### A comparison of band gap, volume per atom and density across crystals that contain phosphorus

For 14 crystals that contain phosphorus, the band gap, volume per atom and density were calculated with r2SCAN using VASP, and the results are gathered in the following table.

<table>
<tr><th>crystal</th><th>structure</th><th>band gap (eV)</th><th>volume per atom (Å³)</th><th>density (g/cm³)</th></tr>
<tr><td>Nb2W2As3P5</td><td>Cm</td><td>0.00</td><td>16.2</td><td>7.96</td></tr>
<tr><td>SrPd2AsP</td><td>I4mm</td><td>0.00</td><td>18.8</td><td>7.19</td></tr>
<tr><td>Nb4AsP3</td><td>Pmm2</td><td>0.00</td><td>16.3</td><td>6.86</td></tr>
<tr><td>Al2In2SbAs2P</td><td>Cmmm</td><td>0.00</td><td>21.5</td><td>5.65</td></tr>
<tr><td>Y2TaP3O</td><td>Immm</td><td>0.00</td><td>19.8</td><td>5.60</td></tr>
<tr><td>Ga3PN2</td><td>Imm2</td><td>0.49</td><td>14.0</td><td>5.32</td></tr>
<tr><td>Ga4As2PN</td><td>I-4</td><td>0.80</td><td>18.7</td><td>5.26</td></tr>
<tr><td>In5SbP4</td><td>I-4m2</td><td>0.43</td><td>27.5</td><td>4.96</td></tr>
<tr><td>Zn2PCl</td><td>P-6m2</td><td>0.00</td><td>20.2</td><td>4.04</td></tr>
<tr><td>AlGa4P5</td><td>R3m</td><td>1.86</td><td>20.3</td><td>3.77</td></tr>
<tr><td>Cs2TiPCl</td><td>P-6m2</td><td>0.00</td><td>37.3</td><td>3.39</td></tr>
<tr><td>Mg2GeSnP4</td><td>I-4</td><td>1.88</td><td>23.4</td><td>3.22</td></tr>
<tr><td>Cs3P2BrCl8</td><td>C2/m</td><td>2.26</td><td>30.9</td><td>3.16</td></tr>
<tr><td>SrAlP</td><td>P4/nmm</td><td>0.00</td><td>27.2</td><td>2.96</td></tr>
</table>

The highest density in the table is found for Nb2W2As3P5, namely 7.96 g/cm³, and the lowest for SrAlP, namely 2.96 g/cm³. Looking across the table, the volume per atom is mostly smaller where the density is higher, even if this does not hold for every pair of crystals. SrPd2AsP runs against this tendency: its density of 7.19 g/cm³ is higher than that of Ga3PN2 (5.32 g/cm³), yet its volume per atom, 18.8 Å³, is larger than the 14.0 Å³ found for Ga3PN2. In SrPd2AsP, the atoms take up more room than in Ga3PN2, yet SrPd2AsP is the denser of the two. The explanation lies in the mean atomic mass, which amounts to 81 u in SrPd2AsP as against 45 u in Ga3PN2. Another case runs against the trend. Although the density of Al2In2SbAs2P is higher than that of Ga4As2PN (5.65 g/cm³ versus 5.26 g/cm³), the volume per atom of Al2In2SbAs2P is larger, at 21.5 Å³ compared with 18.7 Å³. That Al2In2SbAs2P is denser than Ga4As2PN even though its atoms occupy more room is explained by their greater average mass: 73 u for Al2In2SbAs2P, compared with 59 u for Ga4As2PN.

These results say nothing about whether each crystal can be made in practice, and some of the structures considered are purely hypothetical.